### Table of outward shift of the neighbours, defect formation energy and maximum shift of a host atom for point defects in crystals that contain titanium

The table lists the outward shift of the neighbours, defect formation energy and maximum shift of a host atom of 9 point defects in crystals that contain titanium. All values were calculated with MACE-MPA-0 in MACE.

```
crystal     crystal structure                                                                                    defect  mean outward shift of neighbours (Å)  defect formation energy (eV)  max. shift of a host atom (Å)
TiTaAl6                  Cmmm                                                              Ta vacancy, cell of 31 atoms                                   0.0                          2.22                          0.153
Ti2AlCu                  Pmmm                                                       Cu-on-Al antisite, cell of 32 atoms                                   0.0                          0.69                          0.026
Ba2TiPbO6                P4mm                                                       Pb-on-Ba antisite, cell of 40 atoms                                   0.0                          3.74                          0.088
Ba3Ti2TaO9              P-3m1                                       O vacancy (next to 1 Ta and 1 Ti), cell of 29 atoms                                   0.1                          6.31                          0.127
HfTi2GeO8                Cmm2                                                Ti vacancy (site 2 of 2), cell of 23 atoms                                   0.2                         14.23                          0.199
TiSiC2                 P6_3mc                                Si-on-C antisite (next to 3 Si and 1 Ti), cell of 32 atoms                                   0.3                          1.40                          0.748
Ti5NbN6                  C2/m                                         Nb-on-Ti antisite (site 1 of 3), cell of 36 atoms                                   0.1                          1.59                          0.093
TiMo3N4                 P-6m2      Mo vacancy (site 1 of 2), +1.5% biaxial strain in the (0001) plane, cell of 31 atoms                                   0.1                          1.01                          0.165
Ti2NbAl5                 Pmm2  Nb-on-Al antisite (site 2 of 5), −3% biaxial strain in the (100) plane, cell of 32 atoms                                   0.0                          0.89                          0.068
```

The outward shift of the neighbours and the maximum shift of a host atom tend to rise together. Some crystals do not follow this. The Nb-on-Ti antisite in Ti5NbN6 has a larger outward shift of the neighbours than the Ta vacancy in TiTaAl6, at 0.1 Å against 0.0 Å. Yet its maximum shift of a host atom is smaller, at 0.093 Å against 0.153 Å. The largest maximum shift of a host atom here is 0.748 Å, for the Si-on-C antisite in TiSiC2. The smallest is 0.026 Å, for the Cu-on-Al antisite in Ti2AlCu.

All defects here carry no charge. Atoms are exchanged with the pure elements in computing their energies.